Below are 8 sheets that contain cadmium. Their mean nearest-neighbour distance and ionisation energy come from calculations with PBE+D3(BJ), run in the unnamed plane-wave code.

```
crystal                               form  mean nearest-neighbour distance (Å)  ionisation energy (eV)
CaCdI4                            2 layers                                3.038                    6.48
MgCdI4                            2 layers                                2.938                    6.24
CaCdBr4                           3 layers                                2.824                    7.34
CdBr2     turned 180°, Br over a deeper Br                                2.797                    7.19
ZnCd3Se4                          3 layers                                2.622                    5.80
MgCdCl4                           5 layers                                2.542                    7.86
CdCl2                             3 layers                                2.492                    7.83
CdMoTeO6                          2 layers                                1.874                    8.04
```

On the whole, a higher ionisation energy goes with a smaller mean nearest-neighbour distance in this table. A few crystals may not follow this. Not every pair fits. Compare CaCdI4 (ionisation energy 6.48 eV, mean nearest-neighbour distance 3.038 Å) with ZnCd3Se4 (ionisation energy 5.80 eV, mean nearest-neighbour distance 2.622 Å). The ionisation energy is higher for CaCdI4, and yet the mean nearest-neighbour distance is larger. The ionisation energy is highest for CdMoTeO6 (8.04 eV) and lowest for ZnCd3Se4 (5.80 eV).